Below are 17 crystals that contain tin. For each one, MACE calculations at the MACE-MPA-0 level give the Debye temperature, Poisson's ratio, shear modulus and mean nearest-neighbour distance shown.

| crystal | structure | elastic Debye temperature (K) | Poisson's ratio | shear modulus (GPa) | mean nearest-neighbour distance (Å) |
|---|---|---|---|---|---|
| SnPbBi2Cl2O4 | Amm2 | 183.1 | 0.351 | 16.1 | 2.4972 |
| Ni3Cu2Ag3Sn4 | P2/m | 183.0 | 0.381 | 17.3 | 2.6014 |
| Sn4Te2SeS | P2/m | 199.1 | 0.297 | 20.3 | 3.0338 |
| SnPb4Se2S3 | I4/mmm | 194.3 | 0.293 | 22.4 | 2.9722 |
| Si3Ge3SnC | Cm | 286.4 | 0.326 | 24.5 | 2.1498 |
| Ge2SnC | R3m | 295.0 | 0.339 | 33.1 | 2.1591 |
| Zn2SiSnO6 | R-3 | 369.4 | 0.400 | 33.9 | 1.9457 |
| Si3Ge2Sn2C3 | P3m1 | 353.9 | 0.343 | 36.3 | 2.0855 |
| Si7Ge3SnC5 | Cm | 429.5 | 0.340 | 41.4 | 2.0378 |
| SiSnN2O | Cc | 434.4 | 0.240 | 44.1 | 1.7495 |
| Sr2RuSnO6 | C2/m | 389.7 | 0.351 | 46.7 | 2.1308 |
| Ni3Cu3Sn2 | Pmm2 | 316.7 | 0.340 | 47.0 | 2.5983 |
| Zr3Si4SnS2O14 | Pm | 476.4 | 0.310 | 47.9 | 1.7576 |
| Si2GeSn3N8 | Pm | 429.2 | 0.334 | 48.5 | 1.8506 |
| LiTiSnBiO6 | R3 | 408.0 | 0.296 | 51.8 | 2.0477 |
| Si3Sn3N8 | Cc | 487.8 | 0.314 | 58.7 | 1.8157 |
| HfMn2SnO6 | R3 | 457.9 | 0.327 | 67.6 | 2.0893 |

The shear modulus is highest for HfMn2SnO6, at 67.6 GPa, and lowest for SnPbBi2Cl2O4, at 16.1 GPa. You can see a tendency for the Debye temperature to be higher where the shear modulus is higher. Compare Ni3Cu3Sn2 and Si7Ge3SnC5: the shear modulus is 47.0 GPa for Ni3Cu3Sn2 and 41.4 GPa for Si7Ge3SnC5, while the Debye temperature is 316.7 K and 429.5 K. So Ni3Cu3Sn2 has the higher shear modulus but a lower Debye temperature. Averaged over the 3 crystals that contain nitrogen, the shear modulus comes to 50.4 GPa. The other crystals give a mean of 36.2 GPa. Ni3Cu3Sn2 and Zr3Si4SnS2O14 have nearly the same shear modulus (47.0 GPa and 47.9 GPa) but clearly different Debye temperatures: 316.7 K and 476.4 K.